Lattice parameters a for a set of crystals of space group P4/mmm

We calculated the lattice parameters a for 8 crystals of space group P4/mmm and collected the results in the table below. The method was MS0, and the program was VASP. We did not calculate the mean atomic mass. It came straight from the formula of each crystal.

| crystal | a (Å) | mean atomic mass (u) |
|---|---|---|
| CsZn4Sb2As | 4.368 | 89 |
| InCuAu2 | 4.079 | 143 |
| InAu2Pd | 4.043 | 154 |
| CsZn4AsN2 | 3.787 | 62 |
| AgBiTe2 | 4.336 | 143 |
| CsZn4Bi2As | 4.496 | 111 |
| CsZn4AsP2 | 4.099 | 66 |
| InNiAu2 | 4.005 | 142 |

We also compared the mean atomic mass with the lattice parameter a, but in this table the two showed no clear relation. The largest lattice parameter a in the table belonged to CsZn4Bi2As, with 4.496 Å, and the smallest to CsZn4AsN2, with 3.787 Å. Whether all of these crystals can be made was not something these calculations revealed. Some of them are found only on paper.